# Results for crystals of space group Pm: minimum direct gap, volume per atom and effective electron mass

Listed below are 8 crystals of space group Pm together with their minimum direct gap, volume per atom and effective electron mass. Each value is the result of an optB88-vdW calculation performed in CP2K.

| crystal | minimum direct gap (eV) | volume per atom (Å³) | electron mass (mₑ) |
|---|---|---|---|
| ZrSiGe3SnN8 | 1.35 | 13.787 | 0.291 |
| Pb4TeSe2S | 0.67 | 32.050 | 0.293 |
| PtSn3Se3S5 | 0.58 | 23.655 | 0.539 |
| W2Mo2Te5S3 | 0.74 | 24.325 | 0.734 |
| Pb4TeSeS2 | 0.60 | 31.969 | 0.330 |
| Ge3SnSe2S2 | 1.15 | 24.811 | 0.383 |
| SiGe3SnPbN8 | 0.73 | 13.812 | 0.225 |
| GeSn3Se3S5 | 0.42 | 24.113 | 0.150 |

No crystal in the table exceeds the minimum direct gap of ZrSiGe3SnN8, which is 1.35 eV, and none falls below that of GeSn3Se3S5, which is 0.42 eV. The volume per atom and the minimum direct gap do not appear to be related in any systematic way here. With a volume per atom of 24.325 Å³, W2Mo2Te5S3 is close to Ge3SnSe2S2 (24.811 Å³). Their minimum direct gaps, however, are clearly different: 0.74 eV for W2Mo2Te5S3 and 1.15 eV for Ge3SnSe2S2. Among the crystals in the table, 4 contain germanium. Their mean minimum direct gap is 0.91 eV, while that of the rest is 0.65 eV.